### Crystals of space group P-3m1: calculated elastic constant C13, c-axis thermal expansion coefficient at 300 K and shear modulus

This table collects the elastic constant C13, c-axis thermal expansion coefficient at 300 K and shear modulus of 15 crystals of space group P-3m1. Each value was calculated in UPET with PET-OMAD-S.

```
crystal	C13 (GPa)	c-axis thermal expansion coefficient at 300 K (×10⁻⁶/K)	shear modulus (GPa)
Sr2CaBi2	20.1	-5.2	13
Rb2PdC2	10.5	-8.3	14
K2PdC2	10.6	-9.0	16
Mg3Sb2	24.4	28.7	19
CdPb2SeS2	47.3	75.8	23
SnPb2S3	44.6	24.3	25
MgPb2Se3	38.0	-70.0	27
Cd2SnS3	54.2	45.0	29
MgPb2SeS2	44.0	19.5	30
MgPb2S3	38.3	-28.0	38
NiCuSb2	68.8	14.2	40
SrZn2N2	73.9	11.2	82
TaNbC2	213.4	0.8	163
TiTaN2	188.6	4.6	166
TaMoC2	210.3	1.0	204
```

The highest shear modulus in the table belongs to TaMoC2 (204 GPa), the lowest to Sr2CaBi2 (13 GPa). The elastic constant C13 and the shear modulus tend to rise together: where the elastic constant C13 is higher, the shear modulus is mostly higher too. CdPb2SeS2 and MgPb2S3 run against this tendency. CdPb2SeS2 has the higher elastic constant C13 of the two (47.3 GPa and 38.3 GPa), while its shear modulus is lower (23 GPa and 38 GPa). The 3 crystals that contain tantalum have a mean shear modulus of 178 GPa, while the others average 30 GPa.